Shear modulus and Debye temperature in crystals of space group P4/mmm that contain oxygen

The table lists the shear modulus and Debye temperature of 11 crystals of space group P4/mmm that contain oxygen, calculated with MACE-MPA-0 in MACE 0.3.16.

```
crystal	shear modulus (GPa)	elastic Debye temperature (K)
BaPdO2	41	319
Ba2TaOsO6	67	382
Zn2SO	50	417
Sr3Ta2SnO9	73	441
SrZnO2	58	449
Sr2TiBiO6	72	467
RbHf2AlO6	83	486
ZrAl2PbO6	111	597
SrHfAl2O6	107	608
SrTiAl2O6	104	723
SrZrAl2O6	124	734
```

A higher Debye temperature generally goes with a higher shear modulus in this set. SrTiAl2O6 and ZrAl2PbO6 run counter to this trend. The Debye temperature is 723 K for SrTiAl2O6 and 597 K for ZrAl2PbO6, whereas the shear modulus is 104 GPa and 111 GPa, so that the shear modulus of SrTiAl2O6 is lower despite its higher Debye temperature. The mean shear modulus is 106 GPa among the 5 crystals that contain aluminium and 60 GPa among the remainder.